## A survey of substitution energy, change in volume per atom and distance to the site's neighbours in aluminium-doped crystals

All entries in the table below, the substitution energy, change in volume per atom and distance to the site's neighbours of 16 aluminium-doped crystals, are results of calculations with PBE performed in Quantum ESPRESSO 7.5.

```
crystal,crystal structure,defect,substitution energy (eV),change in volume (%),mean distance to neighbours (Å)
W3MoSi8,P2/m,"Al-doped, cell of 24 atoms",0.15,0.66,2.652
Si3Sn,R3m,"Al-doped, cell of 28 atoms",0.13,0.58,2.494
WSi2,I4/mmm,"Al-doped, cell of 27 atoms",0.08,0.57,2.653
Ru,fcc,"Al-doped, cell of 27 atoms",-0.95,0.32,2.742
TiPdGe,P-62m,"Al-doped, cell of 27 atoms",0.57,0.21,2.666
GeSnO4,P2/c,"Al-doped, cell of 24 atoms",-1.70,0.03,1.930
MgZnCd2Te4,I-4,"Al-doped, cell of 32 atoms",0.86,-0.23,2.735
ZnCdO2,P3m1,"Al-doped, cell of 32 atoms",-3.27,-0.47,1.843
Zn3CdO4,R3m,"Al-doped, cell of 32 atoms",-3.20,-0.52,1.831
LaZnPO,P4/nmm,"Al-doped, −2.4% biaxial strain in the (001) plane, cell of 32 atoms",0.35,-0.53,2.626
CdTe,C2,"Al-doped, −1.5% biaxial strain in the (10-10) plane, cell of 24 atoms",0.83,-0.56,2.775
LaIn5Ir,P4/mmm,"Al-doped, cell of 28 atoms",0.30,-0.90,3.300
InCo3SnS2,R-3m,"Al-doped, cell of 28 atoms",-0.08,-1.56,2.573
Ir3WO8,Immm,"Al-doped, cell of 24 atoms",-5.63,-1.68,1.972
RhO2,P4_2/mnm,"Al-doped, cell of 24 atoms",-4.95,-1.68,1.916
Ga2InN3,P3m1,"Al-doped, cell of 36 atoms",-3.53,-2.49,1.898
```

The distance to the site's neighbours spans a range from 1.831 Å for Al-doped Zn3CdO4 to 3.300 Å for Al-doped LaIn5Ir. On the whole, the substitution energy is higher in crystals whose distance to the site's neighbours is larger, although not in every case.

One exception is Al-doped Ru: its distance to the site's neighbours of 2.742 Å is larger than that of Al-doped LaZnPO (2.626 Å), but its substitution energy, −0.95 eV, is lower than the 0.35 eV of Al-doped LaZnPO. A further exception involves Al-doped Ir3WO8 and Al-doped Zn3CdO4: Al-doped Ir3WO8 has the larger distance to the site's neighbours (1.972 Å against 1.831 Å), yet its substitution energy is lower than that of Al-doped Zn3CdO4 (−5.63 eV against −3.20 eV).